Values of lattice parameter c and band gap are given for 8 crystals of space group P4/nmm that contain fluorine. They were obtained from WC calculations run in SIESTA. The mean atomic mass is not a calculated result. It follows from the chemical formula.

\begin{tabular}{lrrr}
\hline
crystal & c (Å) & mean atomic mass (u) & band gap (eV) \\
\hline
CaCdPF & 8.5712 & 50.62 & 1.334 \\
SrAgOF & 8.5596 & 57.62 & 0.380 \\
SrCuSeF & 8.7399 & 62.28 & 1.410 \\
SrCdPF & 8.9069 & 62.50 & 1.376 \\
BaClF & 7.1359 & 63.93 & 5.713 \\
BaCdPF & 9.3073 & 74.93 & 1.085 \\
BaBrF & 7.3887 & 78.74 & 5.130 \\
BaIF & 7.8864 & 94.41 & 4.079 \\
\hline
\end{tabular}

The lattice parameter c ranges from 7.1359 Å for BaClF to 9.3073 Å for BaCdPF. A larger band gap mostly goes with a smaller lattice parameter c in these crystals. A deviation: SrCdPF has band gap 1.376 eV and lattice parameter c 8.9069 Å, while SrAgOF has band gap 0.380 eV and lattice parameter c 8.5596 Å. Although the band gap of SrCdPF is larger, its lattice parameter c is larger.